### Density of states near the Fermi level and volume per atom for a set of crystals of space group I4/m: calculated values

The table below lists the density of states near the Fermi level and volume per atom of 13 crystals of space group I4/m, calculated with r2SCAN in VASP 6.6.1. The mean atomic mass listed in the table is not a result of the calculations but follows directly from the chemical formula.

```json
[
  {"crystal": "Ti5CN4", "mean atomic mass (u)": 30.74, "DOS within 0.2 eV of the Fermi level (states/eV per atom)": 0.4, "volume per atom (Å³)": 9.65},
  {"crystal": "Ca2NbSnO6", "mean atomic mass (u)": 38.78, "DOS within 0.2 eV of the Fermi level (states/eV per atom)": 0.6, "volume per atom (Å³)": 12.72},
  {"crystal": "HfV4N5", "mean atomic mass (u)": 45.23, "DOS within 0.2 eV of the Fermi level (states/eV per atom)": 0.5, "volume per atom (Å³)": 9.41},
  {"crystal": "Sr2NbRuO6", "mean atomic mass (u)": 46.52, "DOS within 0.2 eV of the Fermi level (states/eV per atom)": 0.3, "volume per atom (Å³)": 12.60},
  {"crystal": "Sr2NbSnO6", "mean atomic mass (u)": 48.29, "DOS within 0.2 eV of the Fermi level (states/eV per atom)": 0.2, "volume per atom (Å³)": 13.75},
  {"crystal": "Sr2TiIrO6", "mean atomic mass (u)": 51.13, "DOS within 0.2 eV of the Fermi level (states/eV per atom)": 0.4, "volume per atom (Å³)": 12.16},
  {"crystal": "La2ScRuO6", "mean atomic mass (u)": 51.98, "DOS within 0.2 eV of the Fermi level (states/eV per atom)": 0.1, "volume per atom (Å³)": 12.78},
  {"crystal": "Sr2ZrTaO6", "mean atomic mass (u)": 54.34, "DOS within 0.2 eV of the Fermi level (states/eV per atom)": 0.2, "volume per atom (Å³)": 13.56},
  {"crystal": "Ba2NbSnO6", "mean atomic mass (u)": 58.23, "DOS within 0.2 eV of the Fermi level (states/eV per atom)": 0.2, "volume per atom (Å³)": 14.86},
  {"crystal": "Ni4W", "mean atomic mass (u)": 83.72, "DOS within 0.2 eV of the Fermi level (states/eV per atom)": 0.9, "volume per atom (Å³)": 11.38},
  {"crystal": "Pd4Mo", "mean atomic mass (u)": 104.33, "DOS within 0.2 eV of the Fermi level (states/eV per atom)": 0.8, "volume per atom (Å³)": 14.87},
  {"crystal": "Au4TeSe5", "mean atomic mass (u)": 131.03, "DOS within 0.2 eV of the Fermi level (states/eV per atom)": 0.4, "volume per atom (Å³)": 21.35},
  {"crystal": "Hf5Te4", "mean atomic mass (u)": 155.87, "DOS within 0.2 eV of the Fermi level (states/eV per atom)": 0.5, "volume per atom (Å³)": 24.11}
]
```

Of the crystals in the table, Hf5Te4 has the largest volume per atom at 24.11 Å³, and HfV4N5 the smallest at 9.41 Å³. There is a general tendency for the volume per atom to be larger in crystals with a higher mean atomic mass. Not every pair follows the trend, however. Ni4W has a higher mean atomic mass than Sr2NbSnO6, with 83.72 u compared with 48.29 u, but its volume per atom of 11.38 Å³ is smaller than the 13.75 Å³ of Sr2NbSnO6. Descending one group of the periodic table gives the series Ca2NbSnO6 12.72 Å³, Sr2NbSnO6 13.75 Å³, Ba2NbSnO6 14.86 Å³. The volume per atom increases steadily along it. The calculations give no indication of whether each of these crystals can be produced. Some of them have so far been described only in theory.